Degrees of spin polarisation near the Fermi level of crystals that contain cobalt

Calculations with LDA in GPAW were carried out for 11 crystals that contain cobalt, and the resulting degrees of spin polarisation near the Fermi level are tabulated below. All structures had been relaxed with PBE before the values were calculated. Unlike the other values, the mean atomic mass is obtained from the formula alone.

| crystal | structure | degree of spin polarisation (%) | mean atomic mass (u) |
|---|---|---|---|
| AlCo2Ag2Bi | P3m1 | 63.6 | 94.9 |
| Co4GeBi | P-6m2 | 21.4 | 86.2 |
| Co2NiRu3 | P4/mmm | 36.4 | 80.0 |
| Co6WMo | P-6m2 | 1.6 | 79.2 |
| Co3Pd | Cmmm | 76.5 | 70.8 |
| HfCo3P2 | P6/mmm | 18.1 | 69.5 |
| Co5Ru | P2/m | 29.2 | 66.0 |
| AlCoAg | P3m1 | 44.4 | 64.6 |
| CaCo2As2 | I4/mmm | 12.7 | 61.6 |
| Co5Cu | P-6m2 | 58.4 | 59.7 |
| Li2MnCoAs2 | P-4m2 | 41.2 | 46.3 |

The mean atomic mass and the degree of spin polarisation near the Fermi level do not appear to be related in any clear way here. Co3Pd and HfCo3P2 have nearly the same mean atomic mass (70.8 u and 69.5 u), but their degree of spin polarisation near the Fermi level differs clearly (76.5 % and 18.1 %).